This table brings together the band gap and mean nearest-neighbour distance of 8 crystals of space group Cm that contain oxygen. The numbers come from calculations with r2SCAN in VASP 6.6.1.

```
crystal        band gap (eV)  mean nearest-neighbour distance (Å)
TaNb2CO2                0.00                                2.232
Ca2Fe2BrClO4            0.84                                2.193
SnPbBiSbCl2O4           2.04                                2.400
YAlO3                   2.82                                1.937
HfAl4Si2GeO14           4.67                                1.717
La2SiGeO7               4.89                                1.811
Sc2SiGeO7               5.02                                1.749
Y2SiGeO7                5.11                                1.780
```

Among these crystals, SnPbBiSbCl2O4 has the largest mean nearest-neighbour distance, at 2.400 Å, while HfAl4Si2GeO14 has the smallest mean nearest-neighbour distance, at 1.717 Å. On the whole, the band gap and the mean nearest-neighbour distance run against each other: where the band gap is larger, the mean nearest-neighbour distance tends to be smaller. Not every crystal fits, though. Y2SiGeO7 has a band gap of 5.11 eV against 4.67 eV for HfAl4Si2GeO14, but its mean nearest-neighbour distance, at 1.780 Å, is larger than the 1.717 Å of HfAl4Si2GeO14. Calculations like these don't tell us whether all of these crystals can actually be made, and some of them exist only on paper.